The minimum direct gap and effective electron mass shown here for 9 crystals of space group P-4m2 are calculated values. VASP 6.6.1 was used, with mBJ as the method. The crystal structures had been relaxed with PBEsol before these calculations.

| crystal | minimum direct gap (eV) | electron mass (mₑ) |
|---|---|---|
| Ba2Na2H3F3 | 5.219 | 1.1 |
| Hf2SiGeO8 | 4.832 | 0.7 |
| Zr2HfSiO8 | 3.244 | 0.5 |
| YAlN2 | 3.207 | 0.4 |
| ScInN2 | 2.965 | 0.3 |
| GaBP2 | 1.469 | 0.3 |
| InBN2 | 1.656 | 0.2 |
| MgZnTe2 | 2.687 | 0.2 |
| GaInP2 | 2.014 | 0.2 |

- The 3 crystals that contain indium have a mean effective electron mass of 0.2 mₑ, the others one of 0.5 mₑ.
- When the crystals are compared by minimum direct gap, those with the larger values are mostly found to have a larger effective electron mass too.
- This does not hold for every pair. MgZnTe2 has a larger minimum direct gap than GaBP2 (2.687 eV against 1.469 eV), but a smaller effective electron mass (0.2 mₑ against 0.3 mₑ).

Calculations of this kind do not show whether all of these crystals can be made. Some of them exist only on paper.